**Results for crystals of two elements: net spin moment per atom and Fermi velocity**

For 9 crystals of two elements, I calculated the net spin moment per atom and Fermi velocity with optB88-vdW in VASP 6.6.1, and the results are in the table below. All structures had been relaxed beforehand with PBE. Only the mean atomic mass is not a result of the calculations, since it follows from the formula.

```
crystal,structure,net moment per atom (μB),mean Fermi velocity (×10⁵ m/s),mean atomic mass (u)
FeNi,CsCl type,1.71,2.4,57.3
FeNi,P4/mmm,1.60,4.5,57.3
FeCo,CsCl type,2.22,3.1,57.4
FeCo2,CdI2 type,1.92,2.9,57.9
NiCu,CsCl type,0.08,2.1,61.1
CrAs,NiAs type,1.21,4.0,63.5
CrSb,NiAs type,1.37,4.5,86.9
CoSn,NiAs type,0.37,4.5,88.8
IrRu,CsCl type,0.41,3.1,146.6
```

Broadly speaking, a crystal with a higher mean atomic mass has a smaller net spin moment per atom, but the pattern is not strict. FeCo2 and FeNi (P4/mmm) go the other way. The mean atomic mass is 57.9 u for FeCo2 and 57.3 u for FeNi (P4/mmm), so higher for FeCo2, but the net spin moment per atom of FeCo2 is larger, 1.92 μB against 1.60 μB. The same goes for CrSb compared with NiCu. Its mean atomic mass is higher, 86.9 u versus 61.1 u, but its net spin moment per atom, at 1.37 μB, is larger than the 0.08 μB of NiCu. In terms of net spin moment per atom, the range runs from 0.08 μB for NiCu up to 2.22 μB for FeCo. Averaged over the 4 crystals that contain iron, the net spin moment per atom comes to 1.86 μB. For the rest it is 0.69 μB.